### Computed band gaps of crystals that contain barium

We calculate the band gaps of 12 crystals that contain barium with LDA in VASP and collect the values in the table below. Before these calculations, r2SCAN relaxes the crystal structures. We obtain the mean atomic mass from the formula, not from the calculations.

| crystal | structure | band gap (eV) | mean atomic mass (u) |
|---|---|---|---|
| BaCaZrHfO6 | I-4 | 3.78 | 54.3 |
| BaSrHf2O6 | Cmmm | 3.50 | 67.8 |
| BaSrZrHfO6 | F-43m | 3.32 | 59.1 |
| BaPb3O4 | I4mm | 1.89 | 102.9 |
| BaSnS2 | P2_1/c | 1.61 | 80.0 |
| Ba2MgSO6 | Fm-3m | 1.37 | 42.7 |
| Ba2SO | Pmma | 1.19 | 80.7 |
| Ba3In2O6 | I4/mmm | 0.90 | 67.1 |
| Ba3Ga2O6 | I4/mmm | 0.83 | 58.9 |
| Ba2Li2CS | P-6m2 | 0.40 | 55.4 |
| Ba3Tl2O6 | I4/mmm | 0.00 | 83.3 |
| Ba2NbRuO6 | P4/mmm | 0.00 | 56.5 |

Knowing the mean atomic mass tells us little about the band gap here. BaSrHf2O6 and Ba3In2O6 match closely in mean atomic mass, 67.8 u against 67.1 u, but not in band gap, 3.50 eV against 0.90 eV.